Using SevenNet 0.13.0 and SevenNet-l3i5, I worked out the volume per atom and density of 15 crystals that contain manganese. The results are gathered in the table. No calculation lies behind the mean atomic mass. The formula fixes it.

```
crystal              volume per atom (Å³)  density (g/cm³)  mean atomic mass (u)
Mn2B (I4/mcm)                       8.792              7.6                    40
BaMnO3 (P6_3/mmc)                  13.465              5.9                    48
MnIn2Ni4Re (P4/mmm)                14.041             10.4                    88
MnO2 (Pnma)                        10.595              4.5                    29
TaMn2 (P6_3/mmc)                   13.160             12.2                    97
MnSi (P2_13)                       11.535              6.0                    42
Mn6FeNi (Pm-3)                     11.300              8.2                    56
MnFeCo6 (P4/mmm)                   10.733              9.0                    58
TaMn2Al (Heusler)                  13.447              9.8                    79
MnCdTe2 (I-42d)                    34.211              5.1                   106
MnCo2MoP2 (Pmn2_1)                 11.704              7.8                    55
Sr2TiMnO6 (Fm-3m)                  11.825              5.3                    37
MnPtTe2 (P-3m1)                    22.524              9.3                   126
MnFePt6 (P4/mmm)                   14.911             17.8                   160
Mn2NiO3 (P-3m1)                    10.753              5.6                    36
```

I see a general tendency for the volume per atom to be larger when the mean atomic mass is higher. It is a tendency, not a law. The rule does not hold for MnFeCo6 compared with Sr2TiMnO6. Its mean atomic mass is higher (58 u versus 37 u), but its volume per atom is smaller (10.733 Å³ versus 11.825 Å³).

Whether each of these crystals can be made is not something these calculations reveal, and some of them are known only on paper.